Calculated minimum direct gap, effective hole mass and effective electron mass for single layers

We calculated the minimum direct gap, effective hole mass and effective electron mass for 9 single layers, using LDA in GPAW, and collected the results in the table that follows. Before any of this, the structures had been relaxed with a different method, r2SCAN.

| crystal | minimum direct gap (eV) | hole mass (mₑ) | electron mass (mₑ) |
|---|---|---|---|
| ZrSn2Se3S3 | 0.8 | 0.21 | 0.39 |
| CdI2 | 2.7 | 1.04 | 0.68 |
| CdBr2 | 3.3 | 0.86 | 0.56 |
| HfSn2Se3S3 | 0.8 | 0.21 | 0.34 |
| GeSn2Se3S3 | 1.1 | 0.47 | 0.32 |
| VReTe4 | 0.7 | 1.27 | 0.89 |
| VReSe4 | 1.1 | 2.33 | 0.63 |
| ZrHfSn2S8 | 1.5 | 0.35 | 0.70 |
| VReS4 | 1.3 | 0.84 | 0.53 |

Of all the crystals here, the minimum direct gap is largest for CdBr2 (3.3 eV) and smallest for VReTe4 (0.7 eV). Knowing the minimum direct gap of a crystal here doesn't tell you much about its effective hole mass, since the two aren't related in any obvious way. The 4 crystals that contain selenium have a mean minimum direct gap of 1.0 eV, while the others average 1.9 eV.